## Density and volume per atom of crystals that contain selenium

For 10 crystals that contain selenium, density and volume per atom were calculated with PBE, using the unnamed code. The table gives the results.

| crystal | density (g/cm³) | volume per atom (Å³) |
|---|---|---|
| Zn2CdSe3 (P6/mmm) | 4.082 | 32.55 |
| SiSe (zinc blende) | 3.073 | 28.92 |
| CdSe4 (Pm-3m) | 5.024 | 28.31 |
| InSe5 (P4/mmm) | 5.027 | 28.06 |
| GaBiSe3 (R3m) | 6.523 | 26.25 |
| SbSe4 (P4/mmm) | 5.607 | 25.92 |
| MgCd5Se6 (P-3m1) | 6.329 | 23.18 |
| Zn3Se2S (P3m1) | 4.773 | 22.39 |
| Zr3PdSe4 (P-6m2) | 7.123 | 20.28 |
| Se2O (R-3m) | 5.864 | 16.42 |

The volume per atom ranges from 16.42 Å³ for Se2O to 32.55 Å³ for Zn2CdSe3. Sorting by volume per atom brings out an inverse trend. A larger volume per atom generally means a lower density. Against the trend, GaBiSe3 has a larger volume per atom than Zn3Se2S, 26.25 Å³ against 22.39 Å³, and a density that is higher, 6.523 g/cm³ against 4.773 g/cm³. GaBiSe3 is denser than Zn3Se2S even though its volume per atom is larger. The reason is mass: its atoms average 103 u against 64 u for Zn3Se2S. Density is mean atomic mass over volume per atom, so this accounts for the difference.